## Calculated minimum direct gap, ionisation energy and electron affinity across films that contain silicon

For 9 films that contain silicon, we calculate the minimum direct gap, ionisation energy and electron affinity with PBE0@PBE, running the calculations in GPAW 26.7.0, and collect the results in the table below. The atomic positions and cell shapes are relaxed beforehand with r2SCAN.

```
crystal	crystal structure	film	minimum direct gap (eV)	ionisation energy (eV)	electron affinity (eV)
ZrSiO4(110)	I4_1/amd	4.7 Å	6.671	9.39	2.720
SnSiO4(010)	P2_12_12	9.8 Å	4.474	8.81	4.361
Si5Ge(100)	Imm2	7.8 Å, H-capped	2.552	5.41	2.860
Si3Sn(110)	C2/m	3.9 Å, H-capped	4.905	6.54	2.162
SiGeO4(100)	Cmmm	6.1 Å	6.052	9.97	3.917
ZrSiC2(10-10)	P6_3mc	14.2 Å	1.366	3.85	2.508
Si2Ge3Sn(010)	Imm2	18.2 Å, H-capped	1.756	4.78	3.026
Si2Sn(100)	I-4m2	4.1 Å, H-capped	2.780	5.54	2.762
SiO2(001)	P4_12_12	7.1 Å	6.367	9.82	3.483
```

- ZrSiO4(110) has the largest minimum direct gap in the table, 6.671 eV, while ZrSiC2(10-10) has the smallest, 1.366 eV.
- Crystals with a higher ionisation energy mostly have a larger minimum direct gap as well.
- With an ionisation energy of 9.97 eV, SiGeO4(100) outranks ZrSiO4(110) at 9.39 eV. Its minimum direct gap, however, comes out smaller: 6.052 eV for SiGeO4(100) against 6.671 eV for ZrSiO4(110).
- Among the crystals, 4 contain oxygen. Their mean minimum direct gap is 5.891 eV, against 2.672 eV for all the others.